## A table of maximum zone-centre phonon frequency without LO shift, minimum optical phonon frequency and volume per atom for crystals that contain niobium

The table below lists the maximum zone-centre phonon frequency without LO shift, minimum optical phonon frequency and volume per atom of 11 crystals that contain niobium, all calculated with PET-MAD-S 1.6 in UPET.

\begin{tabular}{lrrrr}
\hline
crystal & structure & max. phonon at Γ, no LO shift (cm⁻¹) & min. optical phonon at Γ (cm⁻¹) & volume per atom (Å³) \\
\hline
Nb4Ru2CN & P-3m1 & 591.00 & 35.35 & 13.75 \\
TiNbCN & C2/m & 660.44 & 165.92 & 10.52 \\
TiNbMo2Si4 & Pmm2 & 412.89 & 105.27 & 14.91 \\
Ta2NbVO10 & Amm2 & 1014.44 & -166.67 & 16.29 \\
Zr3NbN4 & Cmmm & 504.47 & -76.70 & 11.84 \\
Nb3Mo4 & C2/m & 211.03 & 91.12 & 16.69 \\
TiNb2C3 & P-3m1 & 584.55 & 121.67 & 10.93 \\
NbVSi2 & Immm & 391.19 & -85.70 & 14.41 \\
Ca4NbPS8 & C2/m & 378.81 & -267.35 & 22.59 \\
NbTe & NiAs type & 203.22 & 136.81 & 21.57 \\
Ta2NbV2C5 & Cm & 708.85 & 71.89 & 10.36 \\
\hline
\end{tabular}

At the top end of the volume per atom range sits Ca4NbPS8 with 22.59 Å³, and at the bottom end sits Ta2NbV2C5 with 10.36 Å³. There is a general tendency for the maximum zone-centre phonon frequency without LO shift to be lower in crystals whose volume per atom is larger. Exceptions exist. For Ta2NbVO10, the volume per atom is 16.29 Å³ and the maximum zone-centre phonon frequency without LO shift 1014.44 cm⁻¹, for Zr3NbN4 they are 11.84 Å³ and 504.47 cm⁻¹, so the volume per atom of Ta2NbVO10 is larger while its maximum zone-centre phonon frequency without LO shift is higher. The 4 crystals that contain carbon have a mean volume per atom of 11.39 Å³. The rest average 16.90 Å³. In the phonon table, a negative frequency stands for an imaginary one. It means the structure is not stable in this form. These calculations do not tell us whether all of these crystals can actually be made, and some of them exist only on paper.